Crystals of space group P-3m1: volumes per atom

The table lists the volumes per atom of 9 crystals of space group P-3m1, calculated with PET-MAD-S 1.6+D3(BJ) in UPET 0.3.1. The column for mean atomic mass was derived from the chemical formula, not calculated.

\begin{tabular}{lrr}
\hline
crystal & volume per atom (Å³) & mean atomic mass (u) \\
\hline
Mg3As2 & 20.691 & 44.6 \\
WMoS4 & 17.904 & 68.0 \\
Bi3Te2S & 32.220 & 152.4 \\
Ca2HN & 15.850 & 23.8 \\
WMoO4 & 11.611 & 57.3 \\
Pd3P2S8 & 22.797 & 49.1 \\
WMoSe4 & 20.773 & 99.3 \\
MoTeSe & 23.050 & 100.8 \\
BiSe & 30.057 & 144.0 \\
\hline
\end{tabular}

Crystals with a higher mean atomic mass mostly had a larger volume per atom as well. One exception was WMoS4: its mean atomic mass was higher than that of Pd3P2S8 (68.0 u against 49.1 u), yet its volume per atom was smaller (17.904 Å³ against 22.797 Å³). At 32.220 Å³, Bi3Te2S showed the largest volume per atom of the table. WMoO4 showed the smallest volume per atom, at 11.611 Å³.